## Calculated density and Fermi velocity of crystals of space group P6/mmm

For this entry we calculated the density and Fermi velocity of 11 crystals of space group P6/mmm, using PBEsol as implemented in GPAW. We list the mean atomic mass for reference only, since it comes from the formula and not from the calculations.

| crystal | mean atomic mass (u) | density (g/cm³) | mean Fermi velocity (×10⁵ m/s) |
|---|---|---|---|
| ZrTi2 | 62 | 5.6 | 2.5 |
| CrB2 | 25 | 5.5 | 2.7 |
| Zr | 91 | 6.9 | 3.4 |
| NbAl2 | 49 | 5.1 | 4.2 |
| LaGe2 | 95 | 6.8 | 5.4 |
| PtGe2 | 113 | 11.3 | 6.1 |
| MoB2 | 39 | 7.5 | 6.5 |
| WB2 | 68 | 13.1 | 7.4 |
| TaSi2 | 79 | 9.1 | 8.9 |
| BaC2 | 54 | 7.3 | 8.9 |
| SnSb | 120 | 7.3 | 13.7 |

Where the density is higher, the Fermi velocity is usually higher too. For PtGe2 and BaC2 the rule breaks down. The density is 11.3 g/cm³ for PtGe2 and 7.3 g/cm³ for BaC2, while the Fermi velocity is 6.1 ×10⁵ m/s for PtGe2 and 8.9 ×10⁵ m/s for BaC2, so the Fermi velocity of PtGe2 is lower. WB2 and SnSb are another exception: WB2 has the higher density (13.1 g/cm³ against 7.3 g/cm³), yet its Fermi velocity is lower (7.4 ×10⁵ m/s against 13.7 ×10⁵ m/s). The highest Fermi velocity belongs to SnSb, with 13.7 ×10⁵ m/s, and the lowest Fermi velocity to ZrTi2, with 2.5 ×10⁵ m/s.